Calculated band gap and effective electron mass for 6 crystals that contain chlorine are given in the table. The calculations used r2SCAN as implemented in GPAW 26.7.0. The crystal structures had been relaxed with PBE+D3(BJ) before these calculations. The mean atomic mass requires no calculation beyond the formula itself.

```
crystal,structure,mean atomic mass (u),band gap (eV),electron mass (mₑ)
Mg2PCl,R3m,29,0.710,0.26
MgZnCl4,P2/m,39,4.930,0.46
VCl2,CdI2 type,41,2.193,1.10
TaAsCl8,P2,54,2.501,2.02
TaSbCl8,P2,59,2.203,2.33
TaBiCl8,P2,67,2.533,2.44
```

Mg2PCl shows the smallest effective electron mass (0.26 mₑ), and TaBiCl8 the largest (2.44 mₑ). The ranking by mean atomic mass matches the ranking by effective electron mass for every crystal listed. A mean effective electron mass of 2.26 mₑ is found for the 3 crystals that contain tantalum, compared with 0.61 mₑ for the remainder. Going down the group in the series TaAsCl8 2.02 mₑ, TaSbCl8 2.33 mₑ, TaBiCl8 2.44 mₑ, the effective electron mass increases at every step.